Band gap, electron affinity and ionisation energy in films with (11-20) faces

Here are 6 films with (11-20) faces, each with its band gap, electron affinity and ionisation energy as calculated by PBEsol. The calculations were run in GPAW.

<table>
<tr><th>crystal</th><th>crystal structure</th><th>film</th><th>band gap (eV)</th><th>electron affinity (eV)</th><th>ionisation energy (eV)</th></tr>
<tr><td>Cs2O(11-20)</td><td>R-3m</td><td>6.2 Å</td><td>0.9</td><td>1.55</td><td>2.41</td></tr>
<tr><td>Ge(11-20)</td><td>R-3</td><td>7.4 Å, H-capped</td><td>1.0</td><td>3.53</td><td>4.57</td></tr>
<tr><td>Al2TeC(11-20)</td><td>R3m</td><td>3.6 Å</td><td>1.5</td><td>3.61</td><td>5.06</td></tr>
<tr><td>Cd2HgSeS2(11-20)</td><td>P3m1</td><td>4.2 Å</td><td>1.7</td><td>4.03</td><td>5.72</td></tr>
<tr><td>ScAlN2(11-20)</td><td>P3m1</td><td>6.7 Å</td><td>2.3</td><td>2.17</td><td>4.44</td></tr>
<tr><td>CsBiF6(11-20)</td><td>R-3</td><td>12.0 Å</td><td>3.2</td><td>6.31</td><td>9.56</td></tr>
</table>

There is a general tendency in the table for a larger band gap to go along with a higher ionisation energy. Compare ScAlN2(11-20) and Al2TeC(11-20): the band gap is larger for ScAlN2(11-20) (2.3 eV, against 1.5 eV), while the ionisation energy is lower (4.44 eV, against 5.06 eV). The largest band gap belongs to CsBiF6(11-20) (3.2 eV), while Cs2O(11-20) has the smallest (0.9 eV).